Elastic constant C11, elastic constant C33 and volume per atom for a set of crystals of space group I4/mmm that contain indium

All elastic constant C11, elastic constant C33 and volume per atom values in the following table come from PET-OMAD-S calculations in UPET. The table covers 9 crystals of space group I4/mmm that contain indium.

```
crystal   C11 (GPa)  C33 (GPa)  volume per atom (Å³)
Sc3In2N5        376      303.7                11.748
Sc3InN4         357      351.8                11.507
Al3InN4         356      398.5                 9.534
Y3InN4          300      281.7                13.944
YAlIn2N4        281      370.3                12.118
YGaIn2N4        269      359.5                12.376
InAu2           102      215.6                18.691
Al2In            87       65.7                19.370
In               37       40.8                25.813
```

I see a tendency for volume per atom and elastic constant C33 to move in opposite directions, with some exceptions. Compare YAlIn2N4 with Sc3InN4: with volume per atom values of 12.118 Å³ and 11.507 Å³, the volume per atom of YAlIn2N4 is larger. Its elastic constant C33, however, is higher, at 370.3 GPa against 351.8 GPa.

I split the table into the 6 crystals that contain nitrogen and the remaining ones. Their mean elastic constants C33 are 344.2 GPa and 107.4 GPa. No crystal in the table has an elastic constant C33 above that of Al3InN4 (398.5 GPa) or below that of In (40.8 GPa).